## Films with (11-20) faces: band gap, surface energy and mean nearest-neighbour distance

This table gives band gap, surface energy and mean nearest-neighbour distance for 16 films with (11-20) faces. They were computed in VASP 6.6.1 at the r2SCAN level.

| crystal | crystal structure | film | band gap (eV) | surface energy (J/m²) | mean nearest-neighbour distance (Å) |
|---|---|---|---|---|---|
| HfSiC2(11-20) | P3m1 | 6.7 Å | 1.41 | 1.590 | 1.9003 |
| NaInSe2(11-20) | R-3m | 4.0 Å | 2.69 | 0.257 | 2.6759 |
| Zn2HgTe3(11-20) | P3m1 | 8.8 Å | 1.60 | 0.218 | 2.6375 |
| Tl3AsSe3(11-20) | R3m | 14.7 Å | 1.33 | 0.236 | 2.6937 |
| HfBe2(11-20) | P6/mmm | 5.6 Å | 0.00 | 2.684 | 2.3155 |
| Ba2PCl(11-20) | R-3m | 6.9 Å | 0.85 | 0.687 | 3.1050 |
| ZrBeB(11-20) | P-6m2 | 5.1 Å | 0.00 | 3.032 | 2.0709 |
| Ag3Pd(11-20) | P-6m2 | 8.4 Å | 0.00 | 1.226 | 2.7565 |
| ZnHgTeS(11-20) | P3m1 | 4.3 Å | 2.37 | 0.180 | 2.3826 |
| ZnBeCdSe3(11-20) | P3m1 | 4.0 Å | 2.96 | 0.244 | 2.2993 |
| CdHg2Te3(11-20) | P3m1 | 4.6 Å | 1.77 | 0.155 | 2.7633 |
| ZrNbC2(11-20) | R-3m | 6.4 Å | 0.00 | 3.233 | 2.1090 |
| AlP(11-20) | wurtzite | 7.7 Å | 2.29 | 0.942 | 2.3171 |
| ZnGeN2(11-20) | R3m | 6.4 Å | 0.96 | 1.339 | 1.8375 |
| InAgSn(11-20) | P3m1 | 5.2 Å | 0.00 | 0.453 | 2.8427 |
| In3AsPN(11-20) | P3m1 | 6.0 Å | 0.69 | 0.578 | 2.3451 |

The highest surface energy in the table belongs to ZrNbC2(11-20), at 3.233 J/m², and the lowest to CdHg2Te3(11-20), at 0.155 J/m². Where the band gap is larger, the surface energy is mostly lower.

HfSiC2(11-20) and InAgSn(11-20) go against this tendency. The band gap of HfSiC2(11-20) is larger (1.41 eV against 0.00 eV), yet its surface energy is higher: 1.590 J/m² against 0.453 J/m². The mean surface energy is 1.987 J/m² for the 3 crystals that contain beryllium and 0.853 J/m² for the others.